**Crystals of two elements: mean nearest-neighbour distance and density**

This table contains mean nearest-neighbour distance and density of 10 crystals of two elements. The values come from rVV10 calculations run in VASP 6.6.1. Unlike the other columns, the mean atomic mass does not come from the calculations but from the formula.

| crystal | mean nearest-neighbour distance (Å) | density (g/cm³) | mean atomic mass (u) |
|---|---|---|---|
| PdS2 (Pbca) | 2.20 | 4.78 | 57 |
| NbC (rock salt) | 2.27 | 7.45 | 52 |
| MgS (zinc blende) | 2.46 | 2.04 | 28 |
| GaSe (P6_3mc) | 2.50 | 4.79 | 74 |
| Ti3Au (Pm-3n) | 2.64 | 8.36 | 85 |
| HfSe2 (R-3m) | 2.71 | 7.03 | 112 |
| IrTe2 (CdI2 type) | 2.71 | 9.48 | 149 |
| PdTe2 (CdI2 type) | 2.77 | 7.61 | 121 |
| NbTe (P-3m1) | 2.84 | 7.72 | 110 |
| InTe (R3m) | 2.87 | 5.40 | 121 |

The largest mean nearest-neighbour distance in the table belongs to InTe (2.87 Å), the smallest to PdS2 (2.20 Å). Where the mean atomic mass is higher, the mean nearest-neighbour distance is usually larger too. IrTe2 and NbTe do not follow this tendency. IrTe2 has the higher mean atomic mass (149 u against 110 u), but its mean nearest-neighbour distance is smaller (2.71 Å against 2.84 Å).